The table lists the degree of spin polarisation near the Fermi level and lattice parameter b of 10 crystals of space group Imma. All values were calculated with PBE in VASP.

```json
[
  {"crystal": "FeCo", "degree of spin polarisation (%)": 59.52, "b (Å)": 4.0074},
  {"crystal": "YCoCu", "degree of spin polarisation (%)": 29.20, "b (Å)": 5.1349},
  {"crystal": "YFeCu", "degree of spin polarisation (%)": 51.61, "b (Å)": 5.1659},
  {"crystal": "ScCoPd", "degree of spin polarisation (%)": 34.11, "b (Å)": 5.2928},
  {"crystal": "ZrFePd", "degree of spin polarisation (%)": 39.86, "b (Å)": 5.3142},
  {"crystal": "ScFePd", "degree of spin polarisation (%)": 42.53, "b (Å)": 5.3542},
  {"crystal": "MgFePd", "degree of spin polarisation (%)": 39.89, "b (Å)": 5.4692},
  {"crystal": "LuFePt", "degree of spin polarisation (%)": 36.84, "b (Å)": 5.4893},
  {"crystal": "ZrNbMn", "degree of spin polarisation (%)": 11.57, "b (Å)": 5.5211},
  {"crystal": "GdFePt", "degree of spin polarisation (%)": 50.33, "b (Å)": 5.5706}
]
```

The degree of spin polarisation near the Fermi level ranges from 11.57 % for ZrNbMn to 59.52 % for FeCo. The lattice parameter b does not follow the degree of spin polarisation near the Fermi level in any clear way here. On average, the degree of spin polarisation near the Fermi level is 45.80 % for the 7 crystals that contain iron. For the rest, it is 24.96 %.